Using VASP with PBE+D3(BJ), we computed volume per atom, density, effective electron mass and minimum direct gap for 11 crystals of space group R3m that contain oxygen. The values follow.

| crystal | volume per atom (Å³) | density (g/cm³) | electron mass (mₑ) | minimum direct gap (eV) |
|---|---|---|---|---|
| LiPO3 | 15.3 | 1.9 | 0.7 | 3.342 |
| ScAlO3 | 11.2 | 3.6 | 0.8 | 3.144 |
| RbKBr2O8 | 20.7 | 2.8 | 0.6 | 2.824 |
| LiNO3 | 11.3 | 2.0 | 2.6 | 2.466 |
| RbLiBr2O8 | 22.6 | 2.3 | 1.0 | 2.453 |
| YAlO3 | 12.6 | 4.3 | 0.3 | 2.167 |
| AlGaO3 | 10.4 | 4.6 | 0.3 | 1.942 |
| CaMg2HgO4 | 11.7 | 6.3 | 0.4 | 1.443 |
| TaVMo2O11 | 14.9 | 4.5 | 0.8 | 1.323 |
| Bi2TeSeO | 24.8 | 8.6 | 0.2 | 1.156 |
| Y2TeSeO | 22.4 | 5.9 | 0.5 | 1.035 |

LiNO3 shows the largest effective electron mass here (2.6 mₑ), while Bi2TeSeO shows the smallest (0.2 mₑ). A larger effective electron mass mostly goes with a lower density. An exception: TaVMo2O11 has the larger effective electron mass (0.8 mₑ against 0.6 mₑ for RbKBr2O8) but a higher density (4.5 g/cm³ against 2.8 g/cm³). The 3 crystals that contain lithium have a mean effective electron mass of 1.4 mₑ, the others one of 0.5 mₑ.